### Table of Young's modulus, elastic constant C33 and elastic constant C11 for crystals of space group R3c

For 9 crystals of space group R3c, the Young's modulus, elastic constant C33 and elastic constant C11 were calculated with SevenNet-0. The program used was SevenNet 0.13.0. The table below shows the results.

| crystal | Young's modulus (GPa) | C33 (GPa) | C11 (GPa) |
|---|---|---|---|
| HfZnO3 | 190.23 | 248 | 297.49 |
| ZnSnO3 | 172.86 | 224 | 281.45 |
| GaInO3 | 157.30 | 200 | 277.85 |
| ScInO3 | 159.89 | 207 | 260.00 |
| CrFeO3 | 170.92 | 227 | 238.84 |
| ZrMnO3 | 149.88 | 186 | 232.14 |
| LiTaO3 | 178.35 | 230 | 197.17 |
| AlInS3 | 80.43 | 111 | 128.52 |
| Ag3AsO3 | 51.57 | 109 | 84.99 |

Crystals with a higher elastic constant C33 mostly have a higher Young's modulus as well. This is a tendency, not a strict rule. Compare CrFeO3 and ZnSnO3. CrFeO3 has the higher elastic constant C33, 227 GPa against 224 GPa. Its Young's modulus, however, is lower: 170.92 GPa against 172.86 GPa. The Young's modulus is highest for HfZnO3, at 190.23 GPa, and lowest for Ag3AsO3, at 51.57 GPa.